The substitution energy, change in volume per atom and density of states near the Fermi level of 15 copper-doped crystals, calculated at the r2SCAN level with VASP 6.6.1, are listed in the table.

```
crystal   crystal structure                      defect  substitution energy (eV)  change in volume (%)  DOS within 0.4 eV of the Fermi level (states/eV per atom)
Zr2Ir                I4/mcm  Cu-doped, cell of 24 atoms                       2.0                  −1.3                                                       1.05
MnPd              CsCl type  Cu-doped, cell of 32 atoms                       0.5                  −0.8                                                       0.45
CaPt2           cubic Laves  Cu-doped, cell of 24 atoms                       1.0                  −0.7                                                       0.55
Ag3Pt            Cu3Au type  Cu-doped, cell of 32 atoms                       0.3                  −0.5                                                       0.26
RuReB4                P-6m2  Cu-doped, cell of 24 atoms                       2.3                  −0.3                                                       0.20
AlB2                 P6/mmm  Cu-doped, cell of 24 atoms                       0.5                  −0.3                                                       0.11
ZrNi2Si2             I4/mmm  Cu-doped, cell of 25 atoms                       0.7                   0.5                                                       0.51
YAlNi                 P-62m  Cu-doped, cell of 27 atoms                       0.3                   0.6                                                       0.68
TiNiSi4              P4/mmm  Cu-doped, cell of 24 atoms                       1.6                   0.7                                                       0.29
ThNi2B2C             I4/mmm  Cu-doped, cell of 30 atoms                       0.8                   0.7                                                       0.48
AlCo              CsCl type  Cu-doped, cell of 32 atoms                       1.1                   0.9                                                       0.47
LiGa2Ni             Heusler  Cu-doped, cell of 32 atoms                       0.7                   1.0                                                       0.24
CoNiSi4              P4/mmm  Cu-doped, cell of 24 atoms                       1.7                   1.0                                                       0.16
NiAs2                  Pnnm  Cu-doped, cell of 24 atoms                       1.2                   1.2                                                       0.36
CsCo2As2             I4/mmm  Cu-doped, cell of 25 atoms                       0.9                   1.8                                                       0.60
```

With 1.8 %, the change in volume per atom of Cu-doped CsCo2As2 is the largest in the set. The smallest change in volume per atom, −1.3 %, is calculated for Cu-doped Zr2Ir. A clear connection between density of states near the Fermi level and change in volume per atom cannot be established from these data. The defect energies are calculated for neutral defects, with atoms exchanged with the pure elements.